Calculated band gap and mean nearest-neighbour distance for crystals of space group Cm that contain selenium

The following values of band gap and mean nearest-neighbour distance were obtained by calculation for 17 crystals of space group Cm that contain selenium. All calculations used LDA as implemented in CP2K.

<table>
<tr><th>crystal</th><th>band gap (eV)</th><th>mean nearest-neighbour distance (Å)</th></tr>
<tr><td>GeSnSb2Te3Se2</td><td>0.0</td><td>2.7981</td></tr>
<tr><td>Sc2Sb2Te5Se</td><td>0.0</td><td>2.8559</td></tr>
<tr><td>Sc3AsTe5Se</td><td>0.0</td><td>2.8134</td></tr>
<tr><td>Ge2Sb2Te3Se2</td><td>0.0</td><td>2.7438</td></tr>
<tr><td>Bi4Te3Se3</td><td>0.0</td><td>2.8579</td></tr>
<tr><td>TiSn3Te3SeS4</td><td>0.0</td><td>2.5762</td></tr>
<tr><td>Hg4Se3S</td><td>0.0</td><td>2.5815</td></tr>
<tr><td>ZnPbSe2</td><td>0.3</td><td>2.4814</td></tr>
<tr><td>Sn3Se4S2</td><td>0.4</td><td>2.6283</td></tr>
<tr><td>ZnCd3Te2Se2</td><td>0.4</td><td>2.5753</td></tr>
<tr><td>Sc3BiTe5Se</td><td>0.5</td><td>2.7808</td></tr>
<tr><td>Cd4Se3S</td><td>0.5</td><td>2.5664</td></tr>
<tr><td>Mo4Te2SeS5</td><td>0.6</td><td>2.4460</td></tr>
<tr><td>Mo4Se5S3</td><td>0.7</td><td>2.4358</td></tr>
<tr><td>Ga2SeS</td><td>1.1</td><td>2.3500</td></tr>
<tr><td>MgZn2CdSe3S</td><td>1.2</td><td>2.4081</td></tr>
<tr><td>Zn4Se3S</td><td>1.4</td><td>2.3617</td></tr>
</table>

The data indicate that a smaller mean nearest-neighbour distance is usually found alongside a larger band gap. One departure from this concerns Sc3BiTe5Se and TiSn3Te3SeS4. Although the band gap of Sc3BiTe5Se is larger, at 0.5 eV against 0.0 eV, its mean nearest-neighbour distance is larger, at 2.7808 Å against 2.5762 Å. Of all entries, Bi4Te3Se3 has the largest mean nearest-neighbour distance (2.8579 Å) and Ga2SeS the smallest (2.3500 Å). The mean nearest-neighbour distance grows at each step of the series Zn4Se3S 2.3617 Å, Cd4Se3S 2.5664 Å, Hg4Se3S 2.5815 Å, in which one element descends its group.

Measured band gaps are usually larger than those obtained with LDA.